The density of states near the Fermi level, volume per atom and formation energy of 7 crystals that contain copper were obtained from vdW-DF-cx calculations performed with SIESTA 5.4.2 and are collected in the table. The column for the mean atomic mass is given by the formula and does not depend on the calculations.

```
crystal         structure  DOS within 0.2 eV of the Fermi level (states/eV per atom)  volume per atom (Å³)  mean atomic mass (u)  formation energy (eV/atom)
LaCuO3   cubic perovskite                                                       0.23                 11.35                    50                     -2.2430
CuSnO2               P4mm                                                       0.46                 14.31                    54                     -0.8988
CuPd2Sn              Pmm2                                                       0.42                 15.45                    99                     -0.3277
Cu2Pt               P-3m1                                                       0.34                 12.98                   107                     -0.0850
NiCu6Pt            P4/mmm                                                       0.47                 11.79                    79                     -0.0472
CuSe            rock salt                                                       0.54                 17.06                    71                     -0.0147
LiCuBi       half-Heusler                                                       0.46                 21.00                    93                      0.1066
```

The volume per atom and the formation energy are found to rise together in most cases. Not every pair fits. For CuSnO2 the volume per atom is 14.31 Å³ and the formation energy is -0.8988 eV/atom. For NiCu6Pt they are 11.79 Å³ and -0.0472 eV/atom. The formation energy of CuSnO2 is lower, although its volume per atom is larger. The volume per atom ranges from 11.35 Å³ for LaCuO3 to 21.00 Å³ for LiCuBi.